This table covers 6 crystals that contain calcium. The minimum direct gap and volume per atom shown for each were calculated with PBEsol, with SIESTA 5.4.2 as the code.

```
crystal     structure  minimum direct gap (eV)  volume per atom (Å³)
Ca3AsP          Pm-3m                      0.2                 30.44
Ca3SiSe          Imma                      0.4                 30.17
SrCaNCl           R3m                      2.1                 20.45
Sr2CaO3         P-3m1                      3.4                 15.79
Ca3ZrSn2O9       Cmmm                      2.5                 13.52
CaF2         fluorite                      7.5                 13.35
```

Looking at the minimum direct gap, CaF2 comes out on top with 7.5 eV, and Ca3AsP comes last with 0.2 eV. The volume per atom and the minimum direct gap mostly move in opposite directions here. A crystal with a larger volume per atom usually has a smaller minimum direct gap. One exception is Sr2CaO3 compared with Ca3ZrSn2O9: Sr2CaO3 has the larger volume per atom of the two (15.79 Å³ against 13.52 Å³), yet its minimum direct gap is larger (3.4 eV against 2.5 eV). Ca3ZrSn2O9 and CaF2 have nearly the same volume per atom (13.52 Å³ and 13.35 Å³), but clearly different minimum direct gaps: 2.5 eV for Ca3ZrSn2O9 and 7.5 eV for CaF2.